**Table of bulk modulus, Young's modulus and transverse speed of sound for crystals that contain scandium**

For 12 crystals that contain scandium, bulk modulus, Young's modulus and transverse speed of sound were computed at the LDA level with VASP, as listed below.

| crystal | bulk modulus (GPa) | Young's modulus (GPa) | transverse speed of sound (km/s) |
|---|---|---|---|
| ScInCu2O4 (P2/m) | 152.1 | 110 | 2.653 |
| ScInCu2O4 (C2/m) | 152.2 | 111 | 2.655 |
| ScZnInO4 (R3m) | 169.3 | 151 | 3.159 |
| ScNiSb (half-Heusler) | 124.0 | 191 | 3.309 |
| Ba2ScGaO4F2 (I4/mmm) | 145.8 | 205 | 3.596 |
| YScGa2N4 (P2/m) | 215.3 | 220 | 3.621 |
| YScIn2N4 (P2/m) | 196.1 | 264 | 3.833 |
| ScIn3N4 (Pm-3m) | 200.8 | 288 | 3.846 |
| ScAlN2 (C2/m) | 195.4 | 224 | 4.807 |
| ScAlO3 (R3c) | 203.3 | 275 | 5.074 |
| YScN2 (Pmmn) | 199.5 | 351 | 5.198 |
| YSc2AlN4 (P2/m) | 213.1 | 354 | 5.452 |

Of all entries, YSc2AlN4 reaches the highest transverse speed of sound (5.452 km/s), while ScInCu2O4 (P2/m) has the lowest (2.653 km/s). The transverse speed of sound and the Young's modulus tend to increase together across the table. ScAlN2 and YScIn2N4 go against this: ScAlN2 has the higher transverse speed of sound (4.807 km/s against 3.833 km/s), yet its Young's modulus is lower, 224 GPa against 264 GPa. Mean transverse speed of sound: 5.111 km/s for the 3 entries that contain aluminium, 3.541 km/s for the rest.